We ran r2SCAN in VASP on 13 crystals that contain antimony. What came out is the volume per atom, band gap and effective hole mass you see in the table. One column doesn't come from the calculations: the mean atomic mass. You get that from the formula.

| crystal | structure | volume per atom (Å³) | band gap (eV) | hole mass (mₑ) | mean atomic mass (u) |
|---|---|---|---|---|---|
| Al5InSb5As | Cm | 29.18 | 0.960 | 0.188 | 77.79 |
| Al2Ga3Sb4As | Imm2 | 27.80 | 0.645 | 0.120 | 82.51 |
| Cs2KSbI6 | Fm-3m | 50.90 | 2.615 | 3.531 | 118.81 |
| Ca2Mg4Bi3Sb | P3m1 | 29.67 | 1.125 | 0.192 | 92.61 |
| LiMgSb | P6_3mc | 24.33 | 1.511 | 0.309 | 51.00 |
| Ag2SbPS6 | Cm | 23.45 | 1.080 | 1.761 | 56.08 |
| AlGa3Sb4 | Pmm2 | 29.06 | 0.676 | 0.120 | 90.40 |
| AlIn4Sb5 | R3m | 34.03 | 0.315 | 0.057 | 109.51 |
| Al4SbAs2P | Pmm2 | 23.72 | 1.003 | 0.351 | 51.31 |
| Li5SbO5 | C2/m | 9.62 | 3.907 | 1.371 | 21.50 |
| Al8Sb3As2P3 | Pm | 24.23 | 0.966 | 0.268 | 51.49 |
| Ge3Sb2Te3Se3 | Cm | 29.14 | 0.515 | 0.223 | 98.28 |
| Al3InSbAsP2 | Pm | 24.45 | 1.081 | 0.246 | 56.80 |

Put the band gap next to the effective hole mass. Mostly, when one goes up, so does the other. The trend isn't perfect. Compare Ca2Mg4Bi3Sb with Al4SbAs2P. Band gap: 1.125 eV and 1.003 eV. Effective hole mass: 0.192 mₑ and 0.351 mₑ. So Ca2Mg4Bi3Sb has the larger band gap, but its effective hole mass is smaller. Another exception is LiMgSb and Ag2SbPS6. Of the two, LiMgSb has the larger band gap, 1.511 eV to 1.080 eV. Yet the effective hole mass of LiMgSb is smaller, 0.309 mₑ to 1.761 mₑ. The band gap runs from 0.315 eV for AlIn4Sb5 up to 3.907 eV for Li5SbO5. There are 7 crystals here that contain aluminium. On average their band gap is 0.807 eV, against 1.792 eV for the remaining ones.